### Electron affinity, mean nearest-neighbour distance, surface energy and band gap of films with (11-20) faces that contain nitrogen

This entry covers 6 films with (11-20) faces that contain nitrogen. Their electron affinity, mean nearest-neighbour distance, surface energy and band gap were calculated with LDA, using the unnamed plane-wave code.

```
crystal,crystal structure,film,electron affinity (eV),mean nearest-neighbour distance (Å),surface energy (J/m²),band gap (eV)
Y2ScInN4(11-20),R-3m,6.7 Å,2.8,2.135,2.222,1.04
Zr2SN2(11-20),P6_3/mmc,7.1 Å,4.3,2.164,1.786,1.61
Ga5AsP2N2(11-20),R3m,5.4 Å,4.7,2.071,0.760,0.68
BN(11-20),wurtzite,6.4 Å,3.2,1.479,2.861,3.47
In4As3N(11-20),R3m,6.1 Å,4.7,2.411,0.572,0.40
MgSnN2(11-20),R3m,8.4 Å,5.1,1.997,1.604,0.17
```

- The electron affinity tends to fall as the band gap rises. Some crystals do not follow this.
- Compare Zr2SN2(11-20) with Y2ScInN4(11-20). The band gap of Zr2SN2(11-20) is larger, at 1.61 eV versus 1.04 eV. Its electron affinity, at 4.3 eV versus 2.8 eV, is larger all the same.
- Of all entries, MgSnN2(11-20) shows the largest electron affinity (5.1 eV). The smallest electron affinity belongs to Y2ScInN4(11-20) (2.8 eV).